**Poisson's ratio, density and elastic constant C33 of crystals of two elements**

This table gives calculated Poisson's ratio, density and elastic constant C33 for 6 crystals of two elements. The calculations used PBE and were run in VASP 6.6.1.

\begin{tabular}{lrrrr}
\hline
crystal & structure & Poisson's ratio & density (g/cm³) & C33 (GPa) \\
\hline
HfO2 & P4\_2/nmc & 0.377 & 10.38 & 277.2 \\
Si7Pb & I-42m & 0.224 & 3.74 & 125.7 \\
GaAs & wurtzite & 0.228 & 5.06 & 137.9 \\
TaCu & P4/mmm & 0.358 & 13.40 & 235.8 \\
Si3Ge & P-4m2 & 0.208 & 3.08 & 140.8 \\
K3As & P6\_3/mmc & 0.302 & 2.06 & 29.6 \\
\hline
\end{tabular}

By density, TaCu comes out on top with 13.40 g/cm³ and K3As at the bottom with 2.06 g/cm³. Ordering the crystals by rising elastic constant C33 puts them roughly in order of rising density too. HfO2 and TaCu go against this. HfO2 has the higher elastic constant C33 (277.2 GPa against 235.8 GPa), yet its density is lower (10.38 g/cm³ against 13.40 g/cm³).